Films that contain lead: electron affinity, minimum direct gap and ionisation energy

The table below lists electron affinity, minimum direct gap and ionisation energy for 7 films that contain lead, all calculated with LDA in Quantum ESPRESSO. All geometries had been relaxed with PBE before this step.

```
crystal         crystal structure    film  electron affinity (eV)  minimum direct gap (eV)  ionisation energy (eV)
CdPbTe2(10-10)               R-3m   7.8 Å                    4.43                    0.719                   5.137
PbSe(110)               rock salt  17.6 Å                    4.22                    0.734                   4.952
PbTe(001)               rock salt  16.4 Å                    4.13                    0.799                   4.931
Pb2TeSe(11-20)               R-3m   9.0 Å                    4.10                    0.977                   5.066
Pb2SeS(11-20)                R-3m   8.6 Å                    3.81                    1.247                   4.970
PbF2(111)                fluorite   3.5 Å                    3.71                    4.243                   7.255
PbSeO3(001)                P2_1/m  19.2 Å                    3.11                    2.967                   6.071
```

In most cases the crystal with the larger electron affinity has the smaller minimum direct gap. Compare PbF2(111) with PbSeO3(001): electron affinity is 3.71 eV and 3.11 eV, minimum direct gap is 4.243 eV and 2.967 eV. So PbF2(111) has the larger electron affinity but the larger minimum direct gap. If we group the 3 crystals that contain tellurium on their own, their electron affinity averages 4.22 eV. The others average 3.71 eV.